We calculated the density and volume per atom of 6 crystals that contain germanium with PET-OMat-S, using UPET 0.3.1. The results are listed below.

| crystal | density (g/cm³) | volume per atom (Å³) |
|---|---|---|
| SiGe (P-6m2) | 3.8 | 22.00 |
| Si4Ge (C2) | 2.9 | 20.98 |
| PtGe2 (Pnnm) | 10.4 | 18.20 |
| CeCu2SiGe (I4mm) | 7.2 | 16.96 |
| Pt2SiGe (Pm) | 12.7 | 16.07 |
| Co4SiGe3 (R3) | 8.3 | 12.07 |

Crystals with a higher density mostly have a smaller volume per atom. The tendency does not hold for SiGe and Si4Ge. Although SiGe has a higher density (3.8 g/cm³ against 2.9 g/cm³), its volume per atom of 22.00 Å³ is larger than the 20.98 Å³ of Si4Ge. The higher density of SiGe compared with Si4Ge comes from its heavier atoms. The mean atomic mass is 50.36 u for SiGe and 36.99 u for Si4Ge, and this outweighs the larger volume per atom of SiGe. The volume per atom ranges from 12.07 Å³ for Co4SiGe3 to 22.00 Å³ for SiGe.